Calculated maximum zone-centre phonon frequency without LO shift, elastic constant C33 and elastic constant C12 of crystals of four elements

For this exercise I calculated the maximum zone-centre phonon frequency without LO shift, elastic constant C33 and elastic constant C12 of 19 crystals of four elements with SevenNet-0, running SevenNet, and collected the results in the table below. Calculations of this kind do not tell us whether all of these crystals can be made, and some of them exist only on paper.

| crystal | structure | max. phonon at Γ, no LO shift (cm⁻¹) | C33 (GPa) | C12 (GPa) |
|---|---|---|---|---|
| AlGa3In2Sb6 | P3m1 | 276.98 | 65.14 | 31.61 |
| K2TaVS6 | P4/mmm | 350.63 | 107.29 | 40.51 |
| Zn2Cd2SeS3 | P3m1 | 299.17 | 102.92 | 45.21 |
| Mg2HgSn2S5 | I4/mmm | 302.12 | 90.48 | 48.14 |
| ZnInNiP | P3m1 | 356.46 | 64.45 | 54.22 |
| SrCaSn2O6 | P4/mmm | 746.54 | 273.16 | 80.38 |
| Zr4AlGeC2 | P-6m2 | 486.91 | 178.99 | 84.70 |
| Ti3SnPb2O9 | P-3m1 | 757.77 | 283.20 | 115.76 |
| LaLuAl2O6 | P-3m1 | 854.53 | 269.38 | 118.45 |
| ZrTiMn2O6 | R3 | 609.96 | 178.58 | 126.00 |
| CaZrAl2O6 | P4/mmm | 835.38 | 344.27 | 126.65 |
| Zr3Ni2PdSi3 | P3m1 | 358.72 | 138.01 | 130.13 |
| Mn6GeSnC2 | P4/mmm | 691.12 | 310.65 | 172.25 |
| HfNbSi2O8 | I-4 | 796.69 | 301.73 | 183.15 |
| Ti4CrFe2Pt | R3m | 247.04 | 206.96 | 186.56 |
| TaNbVN3 | P-6 | 587.82 | 500.44 | 222.07 |
| Li2GaBC2 | P-6m2 | 804.66 | 130.95 | 246.41 |
| TiNbWN3 | P3m1 | 634.32 | 357.85 | 270.22 |
| Ti2Cr2SiC3 | P3m1 | 685.06 | 313.21 | 379.97 |

- The highest elastic constant C12 in the table belongs to Ti2Cr2SiC3 (379.97 GPa), the lowest to AlGa3In2Sb6 (31.61 GPa).
- Crystals with a higher elastic constant C12 mostly have a higher elastic constant C33 as well.
- Among the exceptions I count Li2GaBC2 and Ti3SnPb2O9. Here the crystal with the higher elastic constant C12, Li2GaBC2 (246.41 GPa against 115.76 GPa), has the lower elastic constant C33 (130.95 GPa against 283.20 GPa).
- A mean elastic constant C12 of 44.62 GPa holds for the 3 crystals that contain sulfur, and one of 158.03 GPa for all others.